Using MACE-MPA-0 in MACE, we obtain the change in volume per atom and distance to the site's neighbours of 8 scandium-doped crystals. The table below lists the results.

| crystal | crystal structure | defect | change in volume (%) | mean distance to neighbours (Å) |
|---|---|---|---|---|
| ZrO2 | P4_2/nmc | Sc-doped, cell of 24 atoms | 0.3 | 2.0997 |
| AlAgO2 | R-3m | Sc-doped, cell of 28 atoms | 3.2 | 2.1036 |
| AlFeBi2O6 | R3 | Sc-doped, cell of 40 atoms | 1.1 | 2.1221 |
| ZrGeO4 | I4_1/a | Sc-doped, cell of 24 atoms | 0.3 | 2.2535 |
| TiB2 | P6/mmm | Sc-doped, cell of 24 atoms | 2.1 | 2.4163 |
| CaY2Se4 | spinel | Sc-doped, cell of 28 atoms | −1.6 | 2.7714 |
| TaRu | R-3m | Sc-doped, cell of 32 atoms | 0.2 | 2.8893 |
| YPt5 | P6/mmm | Sc-doped, cell of 36 atoms | −0.5 | 3.3276 |

Sc-doped YPt5 has the largest distance to the site's neighbours in the table, 3.3276 Å, and Sc-doped ZrO2 has the smallest, 2.0997 Å. In most cases, a crystal with a larger change in volume per atom has a smaller distance to the site's neighbours.

The tendency does not hold for Sc-doped TiB2 and Sc-doped ZrO2. With 2.1 % against 0.3 %, Sc-doped TiB2 has the larger change in volume per atom, yet its distance to the site's neighbours is larger: 2.4163 Å against 2.0997 Å. The 4 crystals that contain oxygen have a mean distance to the site's neighbours of 2.1447 Å, the others a mean of 2.8512 Å.